# Computed values of outward shift of the neighbours and maximum shift of a host atom for point defects in crystals that contain phosphorus

In the table that follows, 13 point defects in crystals that contain phosphorus are listed together with their outward shift of the neighbours and maximum shift of a host atom, as calculated with PBEsol in VASP.

| crystal | crystal structure | defect | mean outward shift of neighbours (Å) | max. shift of a host atom (Å) |
|---|---|---|---|---|
| In3SbP2 | P3m1 | In vacancy (next to 3 P and 1 Sb), +2% biaxial strain in the (0001) plane, cell of 23 atoms | -0.655 | 2.391 |
| Al2Ga2As3P | Pm | Al vacancy (next to 4 As), cell of 31 atoms | -0.230 | 0.241 |
| Ga3AsP2 | P3m1 | Ga vacancy (next to 1 As and 3 P), cell of 23 atoms | -0.225 | 0.407 |
| Ga2AsP | P-4m2 | Ga vacancy (next to 4 P), cell of 31 atoms | -0.158 | 0.171 |
| Al2In4Sb5P | P3m1 | P-on-In antisite (site 3 of 4), cell of 36 atoms | -0.097 | 0.130 |
| AlInSbP | P3m1 | P-on-Al antisite, cell of 36 atoms | -0.009 | 0.083 |
| Al2GaAsP2 | Imm2 | Ga-on-Al antisite, cell of 30 atoms | -0.004 | 0.007 |
| AlGa2AsP2 | P3m1 | Al-on-Ga antisite (next to 3 As and 1 P), cell of 24 atoms | 0.003 | 0.011 |
| Ga5BP6 | P3m1 | Ga-on-P antisite (site 3 of 6), cell of 36 atoms | 0.048 | 0.096 |
| Al4GaP5 | R3m | Ga-on-P antisite (site 4 of 5), cell of 30 atoms | 0.092 | 0.173 |
| In7As2P5 | C2 | In-on-P antisite (site 3 of 3), cell of 28 atoms | 0.169 | 0.274 |
| BP | zinc blende | P-on-B antisite, cell of 32 atoms | 0.222 | 0.222 |
| AlBP2 | P-4m2 | P-on-B antisite, cell of 32 atoms | 0.315 | 0.316 |

Among the crystals listed, the P-on-B antisite in AlBP2 has the largest outward shift of the neighbours, at 0.315 Å, whereas the smallest outward shift of the neighbours, -0.655 Å, belongs to the In vacancy in In3SbP2. The outward shift of the neighbours and the maximum shift of a host atom do not appear to be related in any clear way for the crystals listed here. Averaged over the 3 crystals that contain boron, the outward shift of the neighbours amounts to 0.195 Å. For the rest of the table the corresponding mean is -0.111 Å.